Using VASP 6.6.1 with rev-vdW-DF2, the band gap, volume per atom and density of states near the Fermi level were calculated for 10 crystals of space group R-3, and the table below presents them side by side.

| crystal | band gap (eV) | volume per atom (Å³) | DOS within 0.2 eV of the Fermi level (states/eV per atom) |
|---|---|---|---|
| TiCl3 | 0.0 | 22.356 | 0.68 |
| MoSn2Se6 | 0.0 | 24.419 | 0.45 |
| FeBr3 | 0.0 | 26.981 | 0.75 |
| GaPSe3 | 0.0 | 23.988 | 0.43 |
| TiW2Se6 | 0.0 | 20.723 | 0.42 |
| FePTe3 | 0.0 | 23.283 | 0.58 |
| NiPTe3 | 0.0 | 23.931 | 0.71 |
| TiSn2Se6 | 0.0 | 24.694 | 0.47 |
| AlPSe3 | 0.0 | 22.518 | 0.55 |
| ReCl6 | 0.0 | 23.597 | 0.63 |

FeBr3 stands out with a volume per atom of 26.981 Å³, the largest in the table, while the volume per atom of TiW2Se6, at 20.723 Å³, is the smallest. In this table, the volume per atom and the density of states near the Fermi level show no clear relation to each other. If we separate out the 3 crystals that contain titanium, their mean volume per atom is 22.591 Å³, while the others average 24.102 Å³.